## Calculated density, volume per atom and formation energy in crystals of three elements

Here 12 crystals of three elements are listed with density, volume per atom and formation energy. These values were calculated in MACE with MACE-MPA-0.

| crystal | density (g/cm³) | volume per atom (Å³) | formation energy (eV/atom) |
|---|---|---|---|
| TaAlOs2 (Heusler) | 16.4 | 14.9 | -0.57 |
| Au10SnBi (C2) | 16.3 | 19.5 | 0.00 |
| Ta5VN6 (P-6) | 13.2 | 10.9 | -0.98 |
| HfNiSn (half-Heusler) | 10.4 | 19.0 | -0.63 |
| TaNb2P3 (Fdd2) | 8.2 | 15.5 | -0.94 |
| Zr3HfO8 (Cmmm) | 7.1 | 11.3 | -3.50 |
| In5BN6 (Pmm2) | 6.5 | 14.2 | 0.07 |
| GeSn2C2 (R3m) | 6.5 | 17.0 | 0.69 |
| ZrSiO4 (Pmmm) | 4.7 | 10.8 | -2.85 |
| Al3NO3 (R-3m) | 3.6 | 9.3 | -2.64 |
| ZrC2O6 (C222) | 3.1 | 12.6 | -1.71 |
| CaCO3 (R-3c) | 2.6 | 12.6 | -2.46 |

The formation energy and the volume per atom tend to rise together in this table. Compare In5BN6 with HfNiSn. The formation energy of In5BN6 is higher: 0.07 eV/atom against -0.63 eV/atom. The volume per atom of In5BN6 is smaller: 14.2 Å³ against 19.0 Å³. The mean volume per atom is 18.5 Å³ for crystals that contain tin. There are 3 of them. The remaining crystals average 12.5 Å³.